## Films with (110) faces and their minimum direct gap and surface energy

Let's start with the table. It has 10 films with (110) faces, and the minimum direct gap and surface energy for each come from calculations with PBEsol in VASP.

| crystal | crystal structure | film | minimum direct gap (eV) | surface energy (J/m²) |
|---|---|---|---|---|
| CsCl(110) | rock salt | 14.6 Å | 4.33 | 0.2 |
| LaTaO4(110) | Cmc2_1 | 3.8 Å | 4.28 | 0.8 |
| NaBr(110) | rock salt | 16.7 Å | 3.64 | 0.3 |
| Rb4HCl3(110) | P4/mmm | 12.9 Å | 3.15 | 0.1 |
| HfTiO4(110) | I4_1md | 7.1 Å | 2.59 | 1.1 |
| TiO2(110) | I4_1/amd | 8.0 Å | 2.56 | 1.2 |
| SrS(110) | rock salt | 12.7 Å | 2.14 | 0.9 |
| CdTe(110) | zinc blende | 7.0 Å | 1.50 | 0.3 |
| Pb2TeS(110) | P4/mmm | 6.3 Å | 0.83 | 0.1 |
| HgTe(110) | zinc blende | 14.0 Å | 0.28 | 0.2 |

Knowing the minimum direct gap of a crystal in this table doesn't really tell you much about its surface energy. If you look at CsCl(110) and LaTaO4(110), the minimum direct gap is close, 4.33 eV versus 4.28 eV, but the surface energy is 0.2 J/m² versus 0.8 J/m², which is a clear difference. For the minimum direct gap, the 3 crystals that contain tellurium give a mean of 0.87 eV, and all the others a mean of 3.24 eV.